### Defect formation energy, maximum shift of a host atom and outward shift of the neighbours of point defects in crystals that contain tin

Here we look at 13 point defects in crystals that contain tin. Their defect formation energy, maximum shift of a host atom and outward shift of the neighbours were calculated with PET-OMat-S, using UPET 0.3.1, and are given in the table.

```
crystal	crystal structure	defect	defect formation energy (eV)	max. shift of a host atom (Å)	mean outward shift of neighbours (Å)
Si5SnC6	Cm	Si vacancy (site 3 of 5), cell of 23 atoms	6.3	0.843	0.4
MgZnSn2O6	R3	Sn vacancy (site 2 of 2), cell of 39 atoms	9.6	0.332	0.3
LiSn2SbO6	R3	Sn vacancy (site 1 of 2), cell of 29 atoms	2.8	2.946	0.2
Mg4Si3SnN8	C2	Sn-on-Mg antisite (site 1 of 3), cell of 32 atoms	3.9	0.296	0.2
Sn2SeS3	Imm2	S vacancy (site 2 of 3), cell of 23 atoms	1.3	0.473	0.1
Sr2SnS4	Ama2	Sr vacancy (7-fold site), cell of 27 atoms	5.7	1.617	0.0
Cd2SnSe3	P-3m1	Se-on-Sn antisite, cell of 24 atoms	1.6	0.378	0.0
Si4GeSn3	P-43m	Si-on-Ge antisite, cell of 32 atoms	0.1	0.055	-0.1
Au5Sn	R32	Au vacancy (next to 10 Au and 2 Sn), cell of 23 atoms	0.2	0.119	-0.1
Ni3Sn2PCl	R3m	Cl vacancy, cell of 27 atoms	1.3	0.294	-0.1
Ge2Sn	P-6m2	Ge-on-Sn antisite (next to 3 Ge and 1 Sn), cell of 36 atoms	-0.1	0.134	-0.1
SnPbTe2	R-3m	Sn-on-Te antisite, cell of 28 atoms	1.5	0.215	-0.1
Ge11Sn5	Pmm2	Sn vacancy (site 1 of 3), cell of 31 atoms	2.3	0.479	-0.4
```

In general, the defect formation energy and the maximum shift of a host atom go up together, although not in every case. One case that goes against this is the Sn vacancy in MgZnSn2O6 compared with the Sn vacancy in LiSn2SbO6. With a defect formation energy of 9.6 eV against 2.8 eV, the Sn vacancy in MgZnSn2O6 has the higher defect formation energy, but its maximum shift of a host atom of 0.332 Å is smaller than the 2.946 Å of the Sn vacancy in LiSn2SbO6.

Looking at the defect formation energy, the two ends are the Sn vacancy in MgZnSn2O6 (9.6 eV) and the Ge-on-Sn antisite in Ge2Sn (-0.1 eV). We split the table into the 3 crystals that contain germanium and the others. The mean defect formation energy is 0.8 eV for the first group and 3.4 eV for the second.